**Table: maximum atomic spin moment and defect formation energy of point defects in crystals that contain oxygen**

Below are 10 point defects in crystals that contain oxygen. For each one, the table gives maximum atomic spin moment and defect formation energy. The values come from PBE+D3(BJ) calculations in Quantum ESPRESSO.

| crystal | crystal structure | defect | max. spin moment of an atom (μB) | defect formation energy (eV) |
|---|---|---|---|---|
| SbOF | Pnma | F vacancy, cell of 23 atoms | 0.09 | 4.37 |
| AlHO2 | Cmc2_1 | H vacancy, +0.8% biaxial strain in the (010) plane, cell of 31 atoms | 0.45 | 3.10 |
| Ge2CO2 | I-4m2 | Ge vacancy, cell of 24 atoms | 0.59 | 7.98 |
| LiInO2 | P4/nmm | In vacancy, +1.5% biaxial strain in the (001) plane, cell of 31 atoms | 0.86 | 7.11 |
| MgZn2Sn3O6 | Pm | O vacancy (next to 3 Sn and 1 Zn), cell of 23 atoms | 0.00 | 3.15 |
| Mg3H4O5 | P-3m1 | H vacancy (site 1 of 2), cell of 47 atoms | 0.57 | 2.76 |
| ZnI2O6 | P3 | I vacancy (site 2 of 2), cell of 26 atoms | 0.09 | 7.17 |
| Hg2GeO4 | Fddd | Hg-on-Ge antisite, cell of 28 atoms | 0.19 | 6.75 |
| CdH2O2 | P-3m1 | Cd vacancy, −1.6% biaxial strain in the (0001) plane, cell of 44 atoms | 0.07 | 4.38 |
| LaIO | P4/nmm | La vacancy, cell of 23 atoms | 0.13 | 11.62 |

The highest defect formation energy in the table belongs to the La vacancy in LaIO. The lowest belongs to the H vacancy in Mg3H4O5. In this table, maximum atomic spin moment and defect formation energy show no clear relation. For the 3 crystals that contain hydrogen, the mean defect formation energy comes to 3.41 eV. For all other crystals, it comes to 6.88 eV.

All defects here are neutral. The energies refer to exchanging atoms with the pure elements.